Below, 12 indium vacancies with their maximum shift of a host atom and outward shift of the neighbours, each value calculated at the PET-OMAD-S level in UPET.

\begin{tabular}{lrrrr}
\hline
crystal & crystal structure & defect & max. shift of a host atom (Å) & mean outward shift of neighbours (Å) \\
\hline
AgInTe2 & R3m & In vacancy, cell of 27 atoms & 0.562 & -0.272 \\
Ga2In2As3P & P3m1 & In vacancy (next to 4 As), cell of 31 atoms & 0.434 & -0.397 \\
InBP2 & R3m & In vacancy, cell of 27 atoms & 0.697 & -0.461 \\
In4BSb3As2 & R3m & In vacancy (next to 1 As and 3 Sb), cell of 29 atoms & 0.499 & -0.472 \\
Ga3In4AsP6 & Cm & In vacancy (site 2 of 4), cell of 27 atoms & 0.309 & -0.213 \\
GaInTeSe & – & In vacancy, sheet, cell of 35 atoms & 1.353 & -0.868 \\
YIn3 & Cu3Au type & In vacancy, cell of 31 atoms & 0.078 & -0.045 \\
In3AsP2 & P3m1 & In vacancy (site 6 of 6), cell of 35 atoms & 0.502 & -0.243 \\
AlIn5P6 & Cm & In vacancy (site 2 of 5), cell of 23 atoms & 0.289 & -0.148 \\
MgIn7 & Fm-3m & In vacancy (next to 10 In and 2 Mg), cell of 31 atoms & 0.110 & -0.076 \\
RbIn2Au4 & I4/mcm & In vacancy, cell of 27 atoms & 0.087 & -0.016 \\
Ga2InAu2 & P6\_3/mmc & In vacancy, cell of 29 atoms & 0.102 & 0.009 \\
\hline
\end{tabular}

The largest outward shift of the neighbours in the table belongs to the In vacancy in Ga2InAu2 (0.009 Å), the smallest to the In vacancy in GaInTeSe (-0.868 Å). Crystals with a larger maximum shift of a host atom tend to have a smaller outward shift of the neighbours, though not without exceptions. The tendency breaks for the In vacancy in AgInTe2 and the In vacancy in In4BSb3As2. Although the maximum shift of a host atom of the In vacancy in AgInTe2 (0.562 Å) is larger than that of the In vacancy in In4BSb3As2 (0.499 Å), the outward shift of the neighbours of the In vacancy in AgInTe2 (-0.272 Å) is larger than that of the In vacancy in In4BSb3As2 (-0.472 Å).